### A table of elastic constant C33 and minimum direct gap for crystals that contain arsenic

Below are the elastic constant C33 and minimum direct gap of 16 crystals that contain arsenic, obtained from LDA calculations in VASP 6.6.1.

```
crystal           C33 (GPa)  minimum direct gap (eV)
Mg2AsI (P3m1)          33.9                      0.7
Al3Sb2As (I-4m2)       89.9                      0.9
NaAsF4 (R-3m)          91.4                      4.0
In3AsP2 (I-4m2)        94.4                      0.2
Al4Sb2AsP (I-4)        99.4                      1.1
Al3AsP2 (I-4m2)       124.3                      1.7
AlIn4As2P3 (R3m)      130.2                      0.4
Al2SbAs (P3m1)        132.1                      0.4
Al3SbAsP (P3m1)       139.8                      0.6
Al2AsP (R3m)          158.8                      2.1
Al5AsP4 (R3m)         166.3                      2.2
GaB2SbAs2 (P3m1)      240.6                      0.2
B6Sb5As (P3m1)        267.6                      0.8
AlB3As2P2 (R3m)       323.4                      1.4
B3SbAsP (P3m1)        337.3                      1.5
AlBAsN (R3m)          364.5                      0.7
```

Ranked by minimum direct gap, the crystals show no orderly sequence in elastic constant C33.